### Calculated density and mean nearest-neighbour distance, crystals that contain iron

For 9 crystals that contain iron I ran SevenNet-l3i5 calculations in SevenNet. The table gives the resulting density and mean nearest-neighbour distance. The mean atomic mass is not a calculated result. It follows from the formula.

```
crystal,structure,density (g/cm³),mean atomic mass (u),mean nearest-neighbour distance (Å)
AlFe2O4,spinel,4.6,29,1.89
AlFe4GeO8,F-43m,4.9,32,1.89
MnFeSeS,R3m,6.6,55,2.35
Fe2C,Pnnm,7.2,41,1.92
BiFeO3,R3c,8.0,63,2.06
ZrFePb2O6,Fm-3m,8.2,66,2.15
Mn3Fe3Sn2,P-6m2,8.6,71,2.51
NbFe2,P6_3/mmc,8.7,68,2.52
Sc2TaNbFe2Ru2,Pma2,9.1,85,2.66
```

Crystals with a larger mean nearest-neighbour distance mostly have a higher mean atomic mass too. One exception: MnFeSeS has a larger mean nearest-neighbour distance than BiFeO3, 2.35 Å against 2.06 Å, but its mean atomic mass is lower, 55 u against 63 u.